Below, the table shows the band gaps of 12 crystals that contain arsenic, as we calculate them with MS2 in GPAW 26.7.0. For the geometry, we rely on a prior relaxation with PBE. We obtain the mean atomic mass from the formula, not from the calculations.

```
crystal,structure,band gap (eV),mean atomic mass (u)
KMg4AsO3,P-6m2,1.73,29
K6AsP,P-6m2,0.42,43
KMgAs,P4/nmm,1.64,46
PbAs2O6,P-31m,2.26,50
Al3InAs2P2,Pmm2,1.42,51
AlAs,wurtzite,2.13,51
AsS,rock salt,0.00,53
GaAlAs2,P3m1,1.23,62
TiInAs2,P3m1,0.00,78
Ga2SbAs,R3m,0.00,84
GaInSbAs,Pmm2,0.00,95
BaCd2As2,P-3m1,0.36,102
```

If we split the table, the 3 crystals that contain aluminium reach a mean band gap of 1.59 eV, and the rest reach 0.71 eV. The band gap and the mean atomic mass mostly move in opposite directions: a larger band gap usually comes with a lower mean atomic mass.

AlAs does not follow this trend. Its band gap is larger than that of K6AsP (2.13 eV against 0.42 eV), but its mean atomic mass is higher (51 u against 43 u). The same happens with BaCd2As2 and AsS. BaCd2As2 has the larger band gap, at 0.36 eV compared with 0.00 eV for AsS, but its mean atomic mass is higher, at 102 u against 53 u.